This section turns to 17 crystals that contain sodium, whose minimum direct gap and mean nearest-neighbour distance were computed with r2SCAN as implemented in the unnamed plane-wave code and are listed in the table that follows.

| crystal | minimum direct gap (eV) | mean nearest-neighbour distance (Å) |
|---|---|---|
| Na2ClF (P4/mmm) | 6.132 | 2.600 |
| Na3LiNb4O12 (C2) | 4.334 | 1.973 |
| NaNbO3 (R3m) | 3.876 | 2.011 |
| NaTi2BiO6 (P4mm) | 2.943 | 1.945 |
| NaLiO2 (P6_3/mmc) | 2.882 | 1.913 |
| NaLaZrTiO6 (P2/m) | 2.836 | 2.095 |
| Na2S (P6_3/mmc) | 2.477 | 2.824 |
| Na3TaSe4 (I-43m) | 1.966 | 2.652 |
| Na2Cu2TeO6 (C2/m) | 1.713 | 2.008 |
| Na4HgP2 (R-3m) | 1.481 | 2.688 |
| Na5AgTe3 (P-62m) | 1.224 | 2.938 |
| NaBiS2 (I4_1/amd) | 1.165 | 2.818 |
| NaNbSe3 (R3c) | 1.014 | 2.512 |
| Na2LiCuSe2 (P-6m2) | 0.750 | 2.643 |
| NaLiTe2 (P6_3/mmc) | 0.475 | 2.997 |
| NaLiTe2 (P3m1) | 0.365 | 2.969 |
| Na3Bi (P6_3/mmc) | 0.280 | 3.173 |

Within this set, Na2ClF has the largest minimum direct gap, at 6.132 eV, whereas Na3Bi has the smallest minimum direct gap, at 0.280 eV. As a rough tendency, rather than a strict rule, the minimum direct gap is smaller for those crystals whose mean nearest-neighbour distance is larger. The comparison between Na2S and NaNbSe3 does not fit this picture. The mean nearest-neighbour distance of Na2S is 2.824 Å, larger than the 2.512 Å of NaNbSe3, but the minimum direct gap of Na2S is larger, at 2.477 eV compared with 1.014 eV. Na2ClF and Na2LiCuSe2 share almost the same mean nearest-neighbour distance (2.600 Å as against 2.643 Å), and yet the minimum direct gap of Na2ClF, 6.132 eV, stands clearly apart from the 0.750 eV of Na2LiCuSe2.